## Crystals that contain gallium: bulk modulus and density

UPET 0.3.1 was used to calculate the bulk modulus and density of 8 crystals that contain gallium with PET-MAD-S 1.6, and the results were entered in the table. Unlike the other columns, the mean atomic mass was derived from the formula rather than calculated.

```
crystal,bulk modulus (GPa),density (g/cm³),mean atomic mass (u)
GaIn3Sb2P2 (Cmm2),54,5.2,90.0
Al2Ga2Sb3As (Fmm2),54,4.8,79.2
AgGaS2 (I-42d),62,4.7,60.4
GaInSe3 (P6_3/mmc),63,5.6,84.3
Ga3In3AsP5 (P3m1),69,4.6,65.3
Ga6BSb7 (R3m),53,5.6,91.5
AlGa4InSb6 (P3m1),48,5.3,95.9
GaSb (zinc blende),49,5.5,95.7
```

A higher mean atomic mass mostly went together with a lower bulk modulus. The tendency did not hold for GaInSe3 and Al2Ga2Sb3As. With a higher mean atomic mass (84.3 u against 79.2 u), GaInSe3 nevertheless had the higher bulk modulus of the two (63 GPa against 54 GPa).